# Table of surface energy and mean nearest-neighbour distance for films that contain copper

Values of surface energy and mean nearest-neighbour distance for 12 films that contain copper follow. They were calculated with PET-MAD-S 1.6 in UPET.

| crystal | crystal structure | film | surface energy (J/m²) | mean nearest-neighbour distance (Å) |
|---|---|---|---|---|
| SrCaCu2Sb2(11-20) | P-3m1 | 6.8 Å | 0.945 | 2.73 |
| CuAuSn8(010) | C222 | 5.9 Å | 0.299 | 2.72 |
| MgCuSn(110) | half-Heusler | 6.6 Å | 1.078 | 2.62 |
| MgCuAs(001) | P4/nmm | 18.7 Å | 0.721 | 2.60 |
| NaCu4Sb2(11-20) | R-3m | 4.3 Å | 0.775 | 2.58 |
| Mg3Cu5(010) | Amm2 | 17.9 Å | 1.459 | 2.55 |
| CuPt(10-10) | R-3m | 5.5 Å | 2.102 | 2.55 |
| CdCu2(110) | I4/mmm | 4.4 Å | 1.136 | 2.47 |
| Al4CuRh(100) | I422 | 5.9 Å | 1.732 | 2.47 |
| LiCu3(100) | I4/mmm | 9.1 Å | 1.354 | 2.47 |
| Cu2GeSe3(010) | Imm2 | 5.9 Å | 0.309 | 2.34 |
| CuSbS2(100) | Pnma | 15.0 Å | 0.467 | 2.34 |

These entries show no clear dependence of the surface energy on the mean nearest-neighbour distance.